### Calculated Young's modulus, effective hole mass and elastic constant C12 of crystals of space group P6_3/mmc

Listed below are 8 crystals of space group P6_3/mmc with their Young's modulus, effective hole mass and elastic constant C12. The values were calculated in GPAW 26.7.0 at the PBE level.

| crystal | Young's modulus (GPa) | hole mass (mₑ) | C12 (GPa) |
|---|---|---|---|
| ScN | 185.56 | 0.3 | 162 |
| AlInS3 | 84.47 | 0.9 | 76 |
| NaNbS2 | 121.91 | 0.7 | 49 |
| Si | 149.32 | 0.3 | 49 |
| CaReH9 | 34.17 | 0.6 | 23 |
| SrReH9 | 48.10 | 0.6 | 20 |
| Li3As | 69.83 | 0.5 | 20 |
| Li3Sb | 56.87 | 0.4 | 16 |

In most cases, a higher elastic constant C12 went with a higher Young's modulus. CaReH9 and Li3Sb went against this. With an elastic constant C12 of 23 GPa, CaReH9 exceeded Li3Sb, at 16 GPa, yet the Young's modulus of CaReH9 was 34.17 GPa and thus lower than the 56.87 GPa of Li3Sb. The highest elastic constant C12 in the table, 162 GPa, was found for ScN. The lowest, 16 GPa, was found for Li3Sb.